### Calculated density, volume per atom and band gap of crystals that contain oxygen

The following table gives calculated values of the density, volume per atom and band gap for 16 crystals that contain oxygen. All calculations were carried out with rev-vdW-DF2 in CP2K.

```
crystal	structure	density (g/cm³)	volume per atom (Å³)	band gap (eV)
SrZrO3	cubic perovskite	5.20	14.49	3.264
SnO2	I4_1/amd	5.78	14.43	0.974
CaSnO3	R-3	4.98	13.78	2.836
GeO2	P6_422	3.48	16.66	2.898
LiInO	C2/m	4.48	17.01	0.000
LiAlO2	R-3m	3.34	8.19	6.257
CdO	rock salt	7.90	13.49	0.000
NbO2	CdI2 type	5.41	12.77	0.000
ScAlO3	R3m	3.78	10.52	4.028
Ga2O3	R-3c	6.19	10.06	2.230
HfSiO4	F-43m	3.25	23.03	4.396
KLaRu2O6	Amm2	6.39	12.38	0.000
ReO3	ReO3 type	7.35	13.23	0.000
Ru2BiAsO6	R3	8.02	12.05	0.000
CuO	P4/nmm	5.53	11.94	0.000
TiGeO3	R-3	3.93	14.25	1.446
```

The band gap and the density largely ran against each other: a larger band gap usually came with a lower density. This did not hold for Ga2O3 and LiInO. The band gap of Ga2O3 was larger (2.230 eV against 0.000 eV), while its density was higher (6.19 g/cm³ against 4.48 g/cm³). SrZrO3 and TiGeO3 also ran against the tendency. SrZrO3 had the larger band gap, 3.264 eV against 1.446 eV, but its density was higher, 5.20 g/cm³ compared with 3.93 g/cm³.